Calculated formation energy and degree of spin polarisation near the Fermi level of crystals of space group P4/mmm

Listed below are 14 crystals of space group P4/mmm with their formation energy and degree of spin polarisation near the Fermi level. All values were calculated with r2SCAN, using VASP.

| crystal | formation energy (eV/atom) | degree of spin polarisation (%) |
|---|---|---|
| MnCoPt6 | −0.33 | 1 |
| Al4CoNi3 | −0.67 | 6 |
| Sr2FeBiO6 | −2.07 | 51 |
| NbCo6Mo | 0.08 | 53 |
| BaZrFe2O6 | −2.23 | 61 |
| BaSrRu2O6 | −2.06 | 61 |
| ScRuBi2O6 | −1.59 | 69 |
| FeNi3 | −0.04 | 74 |
| Ca2TiVO6 | −3.22 | 98 |
| Sr2TiVO6 | −3.28 | 99 |
| Ca2Cr2O5 | −2.62 | 100 |
| Ba2TiVO6 | −3.22 | 100 |
| TiVPb2O6 | −2.34 | 100 |
| LaTiAl2O6 | −3.14 | 100 |

As a rule, though with exceptions, a crystal with a higher formation energy here has a lower degree of spin polarisation near the Fermi level. FeNi3 and Sr2FeBiO6 are an exception. The formation energy of FeNi3, −0.04 eV/atom, exceeds that of Sr2FeBiO6, −2.07 eV/atom, yet the degree of spin polarisation near the Fermi level of FeNi3 is higher: 74 % against 51 %. TiVPb2O6 and Ca2TiVO6 give one more counter-example. With the higher formation energy of the two, −2.34 eV/atom against −3.22 eV/atom, TiVPb2O6 still has the higher degree of spin polarisation near the Fermi level: 100 % against 98 %. Among the crystals, the 3 that contain cobalt average 20 % in degree of spin polarisation near the Fermi level. The others average 83 %.